## Band gap, ionisation energy and electron affinity of films that contain silicon

The table lists the band gap, ionisation energy and electron affinity of 11 films that contain silicon, calculated with PBEsol in GPAW. Each structure had first been relaxed with r2SCAN.

| crystal | crystal structure | film | band gap (eV) | ionisation energy (eV) | electron affinity (eV) |
|---|---|---|---|---|---|
| TiSiO4(010) | Cmmm | 6.3 Å | 1.3 | 7.7 | 6.4 |
| SnSiO4(100) | P-42_1m | 9.1 Å | 1.9 | 7.2 | 5.3 |
| AlSiP3(001) | Pnma | 12.1 Å | 0.4 | 5.0 | 4.6 |
| Si2GeN4(010) | P2_1/m | 5.9 Å | 1.6 | 6.0 | 4.4 |
| SiGeO4(010) | Pc | 7.1 Å | 3.3 | 7.6 | 4.3 |
| SiO2(0001) | P3_221 | 5.5 Å | 3.8 | 8.0 | 4.3 |
| Si3Sn(010) | Fmm2 | 9.6 Å, H-capped | 0.7 | 4.5 | 3.8 |
| SiGe(010) | Ama2 | 11.1 Å, H-capped | 1.0 | 4.7 | 3.7 |
| Si5Sn(010) | Imm2 | 11.9 Å, H-capped | 0.6 | 4.2 | 3.6 |
| Si2N2O(010) | Cmc2_1 | 11.1 Å | 3.3 | 6.4 | 3.1 |
| SiC(10-10) | P6_3mc | 10.7 Å, H-capped | 2.5 | 4.8 | 2.3 |

- Where the ionisation energy is higher, the band gap is mostly larger too.
- For TiSiO4(010) and Si2N2O(010) the order is different: TiSiO4(010) has the higher ionisation energy (7.7 eV versus 6.4 eV), while its band gap (1.3 eV) is smaller than that of Si2N2O(010) (3.3 eV).
- Of the entries, 5 contain oxygen. Their mean ionisation energy is 7.4 eV, compared with 4.9 eV for the others.